We look at 15 films that contain oxygen in this table. The columns hold the ionisation energy and band gap. Every value was calculated with GPAW 26.7.0 using revPBE. Before these calculations, each structure was relaxed with PBEsol.

| crystal | crystal structure | film | ionisation energy (eV) | band gap (eV) |
|---|---|---|---|---|
| Ga2O3(0001) | R-3c | 4.5 Å | 6.0 | 2.50 |
| YCuO2(11-20) | R-3m | 7.0 Å | 3.8 | 2.14 |
| ZrTiO4(100) | C2/m | 6.1 Å | 7.5 | 3.57 |
| SiGeN2O(001) | P2_1 | 4.8 Å | 6.2 | 2.64 |
| Cu2O(111) | Pn-3m | 9.8 Å | 4.6 | 0.58 |
| ZrO2(001) | P2_1/c | 5.2 Å | 6.9 | 4.05 |
| ZrHfO4(010) | Pmmn | 5.4 Å | 4.5 | 2.52 |
| YNbO4(001) | P2/c | 13.1 Å | 7.1 | 3.40 |
| Li2PdO2(010) | Immm | 7.6 Å | 3.8 | 1.05 |
| GaCuSO(11-20) | P3m1 | 3.5 Å | 5.3 | 1.60 |
| TiO2(100) | P4_2/mnm | 11.5 Å | 7.5 | 2.03 |
| HfO2(010) | P2_1/c | 7.7 Å | 3.5 | 1.81 |
| MgZnO2(11-20) | P3m1 | 6.5 Å | 5.7 | 2.32 |
| MgZn2O3(010) | Imm2 | 19.4 Å | 6.0 | 1.63 |
| SiO2(100) | rutile | 14.7 Å | 8.2 | 4.69 |

Which crystal has the highest ionisation energy? It is SiO2(100), at 8.2 eV. The lowest belongs to HfO2(010), at 3.5 eV. The band gap and the ionisation energy tend to rise together in this table. A crystal with a larger band gap will most often have a higher ionisation energy. A few may break the pattern. The trend does not hold for every pair. Compare ZrHfO4(010) with MgZn2O3(010). The band gap of ZrHfO4(010) is 2.52 eV, that of MgZn2O3(010) is 1.63 eV. But the ionisation energy of ZrHfO4(010) is lower, at 4.5 eV against 6.0 eV. Compare two groups. Group one: the 3 crystals that contain copper, with a mean ionisation energy of 4.6 eV. Group two: the rest, with 6.1 eV.